Table of change in volume per atom and gap between filled and empty levels for point defects in crystals that contain silicon

For 10 point defects in crystals that contain silicon, we calculated the change in volume per atom and gap between filled and empty levels with r2SCANh in the unnamed plane-wave code, and the results are gathered in the table below.

```
crystal     crystal structure                      defect  change in volume (%)  gap between filled and empty levels (eV)
SiC               zinc blende   S-doped, cell of 54 atoms                 1.717                                      0.36
WSi2                   P6_222  Ge-doped, cell of 27 atoms                 0.678                                      0.52
BaSi2                    Pnma  Au-doped, cell of 48 atoms                 0.186                                      0.79
Sr3SiO                   Pnma   S-doped, cell of 40 atoms                 4.155                                      1.17
MgSiN2                 Pna2_1                    12.5% Sb                 3.673                                      1.34
Si3N4                  P6_3/m                    8.33% Nb                 3.883                                      1.39
ZnCu2SiSe4             Pmn2_1                    12.5% Cd                 0.755                                      1.63
ZnAg2SiO4                  Pc  Cd-doped, cell of 32 atoms                 2.102                                      1.75
SiO2                    I-42d                    12.5% Fe                 0.538                                      1.87
Si2N2O                 Cmc2_1   W-doped, cell of 60 atoms                 1.602                                      2.65
```

We find no clear connection between the change in volume per atom and the gap between filled and empty levels in these crystals. Among these crystals, S-doped Sr3SiO has the largest change in volume per atom, at 4.155 %, and Au-doped BaSi2 the smallest change in volume per atom, at 0.186 %. For the 3 crystals that contain nitrogen, the mean change in volume per atom comes to 3.053 %. The remaining crystals average 1.447 %.